Calculated with r2SCAN in GPAW, the maximum gap near the Fermi level and defect formation energy of 9 arsenic vacancies are collected in the table below.

| crystal | crystal structure | defect | max. gap near the Fermi level (eV) | defect formation energy (eV) |
|---|---|---|---|---|
| BAsO4 | I-4 | As vacancy, cell of 29 atoms | 3.07 | 9.374 |
| BAs | zinc blende | As vacancy, cell of 31 atoms | 0.51 | 5.940 |
| Al2AsP | P-4m2 | As vacancy, cell of 31 atoms | 0.45 | 4.295 |
| AlGa2As3 | Imm2 | As vacancy (next to 1 Al and 3 Ga), cell of 29 atoms | 0.50 | 4.009 |
| GaAlAs2 | Cm | As vacancy (site 6 of 6), cell of 35 atoms | 0.66 | 3.796 |
| BeSiAs2 | I-42d | As vacancy, cell of 31 atoms | 0.30 | 3.371 |
| AlGa2In2As5 | Cm | As vacancy (next to 3 Ga and 1 In), cell of 29 atoms | 0.43 | 3.296 |
| GaB2As3 | Imm2 | As vacancy (3-fold site), cell of 29 atoms | 0.22 | 2.654 |
| GaInAs2 | P3m1 | As vacancy (next to 1 Ga and 3 In), cell of 35 atoms | 0.48 | 2.157 |

By and large, maximum gap near the Fermi level increases along with defect formation energy across these crystals. Compare the As vacancy in BeSiAs2 with the As vacancy in GaInAs2. The defect formation energy of the As vacancy in BeSiAs2 is higher (3.371 eV against 2.157 eV), yet its maximum gap near the Fermi level (0.30 eV) is smaller than that of the As vacancy in GaInAs2 (0.48 eV). The same break in the pattern appears for the As vacancy in Al2AsP and the As vacancy in GaAlAs2. The As vacancy in Al2AsP's defect formation energy is higher, at 4.295 eV against 3.796 eV, whereas the As vacancy in Al2AsP's maximum gap near the Fermi level is smaller, at 0.45 eV against 0.66 eV. Of the crystals in the table, 3 contain boron. Their mean maximum gap near the Fermi level is 1.27 eV, compared with 0.47 eV for the remainder. Maximum gap near the Fermi level ranges from 0.22 eV for the As vacancy in GaB2As3 up to 3.07 eV for the As vacancy in BAsO4. Energies are for neutral defects, with the pure elements as the source and sink of atoms.